### Worked example: band gap and shortest interatomic distance of crystals that contain calcium

For this exercise we calculated the band gap and shortest interatomic distance of 7 crystals that contain calcium with PBEsol, using the unnamed plane-wave code, and collected the results in the table. The mean atomic mass is included for comparison. It is taken from the formula and does not depend on the calculations.

| crystal | mean atomic mass (u) | band gap (eV) | shortest distance (Å) |
|---|---|---|---|
| CaSe (rock salt) | 60 | 1.88 | 2.934 |
| CaIrO3 (Cmcm) | 56 | 0.00 | 1.958 |
| CaNi5 (P6/mmm) | 56 | 0.00 | 2.391 |
| CaCl2 (Pnnm) | 37 | 5.36 | 2.717 |
| Ca2Si (Pnma) | 36 | 0.14 | 2.955 |
| CaZrF6 (Fm-3m) | 31 | 7.01 | 2.010 |
| Li2Ca (cubic Laves) | 18 | 0.00 | 3.067 |

Sorting the crystals by band gap does not bring any order into the mean atomic mass.